We ran r2SCAN+D3(BJ) in GPAW on 11 single layers. What came out is the minimum direct gap and energy above the bulk you see in the table.

| crystal | minimum direct gap (eV) | energy above the bulk (J/m²) |
|---|---|---|
| NbGaSe2S2 | 0.3 | 0.333 |
| W2SnSe2S4 | 0.7 | 0.402 |
| InBi2SbTe6 | 1.1 | 0.318 |
| Hf2SeS3 | 1.4 | 0.317 |
| Mo4Te2SeS5 | 1.5 | 0.431 |
| GaTlTeSe | 1.7 | 0.310 |
| W2MoSeS5 | 1.8 | 0.442 |
| GaIn3Se4 | 2.1 | 0.257 |
| YSbI6 | 3.0 | 0.171 |
| MgSn3O4 | 3.1 | 0.408 |
| AsPO4 | 5.0 | 0.902 |

The energy above the bulk doesn't tell you much about the minimum direct gap here. They aren't related in any clear way.